**Table of work function and density of states near the Fermi level for films that contain platinum**

In this experiment 7 films that contain platinum were calculated with PBEsol in PySCF 2.15.1, and their work function and density of states near the Fermi level are set out below. Geometries were taken from a prior relaxation with PBE.

```
crystal        crystal structure                     film  work function (eV)  DOS within 0.2 eV of the Fermi level (states/eV per atom)
Au3Pt2(111)                    –  12 Å, Pt at the surface                 6.0                                                       0.61
PdPt3(111)            Cu3Au type                    6.9 Å                 5.8                                                       2.21
PtRu(0001)                     –   9 Å, Pt at the surface                 5.7                                                       0.98
Cu2Pt(11-20)               P-3m1                    4.0 Å                 5.0                                                       0.87
PdPtSiGe(100)             Pmn2_1                    5.4 Å                 4.6                                                       0.47
PtSn2(111)              fluorite                   11.3 Å                 4.1                                                       0.42
LaPtGe(110)               I4_1md                    4.6 Å                 3.1                                                       0.57
```

No crystal in the table exceeds Au3Pt2(111) in work function (6.0 eV), and none falls below LaPtGe(110) (3.1 eV). The density of states near the Fermi level and the work function broadly go together: crystals whose density of states near the Fermi level is higher mostly have a larger work function. PtRu(0001) and Au3Pt2(111) do not fit the pattern. With 0.98 states/eV per atom, PtRu(0001) has a higher density of states near the Fermi level than Au3Pt2(111) with 0.61 states/eV per atom, yet the work function of PtRu(0001) (5.7 eV) is smaller than that of Au3Pt2(111) (6.0 eV).